# Table of density and formation energy for crystals that contain zinc

Calculations with PBE+D3, performed in GPAW, yield the density and formation energy of the 12 crystals that contain zinc listed below.

| crystal | structure | density (g/cm³) | formation energy (eV/atom) |
|---|---|---|---|
| ZnAg | CsCl type | 9.2 | -0.143 |
| HgZnTe2 | P3m1 | 6.9 | -0.256 |
| ZnHg3S4 | P-43m | 6.9 | -0.391 |
| Zn5TeC2 | P-62m | 6.0 | 0.350 |
| ZnCdTe2 | P3m1 | 5.7 | -0.406 |
| ZnS | rock salt | 5.0 | -0.616 |
| MgZnBiI | P3m1 | 4.9 | -0.208 |
| Mg3ZnSe4 | P4/mmm | 4.7 | -1.088 |
| Mg3ZnO4 | P4/mmm | 4.4 | -2.421 |
| MgZnSbI | P3m1 | 4.1 | -0.306 |
| Mg3ZnS4 | P4/mmm | 3.2 | -1.319 |
| Li2ZnSi2O6 | P2 | 2.7 | -2.363 |

Crystals with a higher formation energy tend to have a higher density as well. Of MgZnBiI and ZnHg3S4, it is MgZnBiI that has the higher formation energy (-0.208 eV/atom, against -0.391 eV/atom for ZnHg3S4). Its density, however, is lower: 4.9 g/cm³ against 6.9 g/cm³. Averaged over the 3 crystals that contain tellurium, the formation energy is -0.104 eV/atom, compared with -0.984 eV/atom for the others.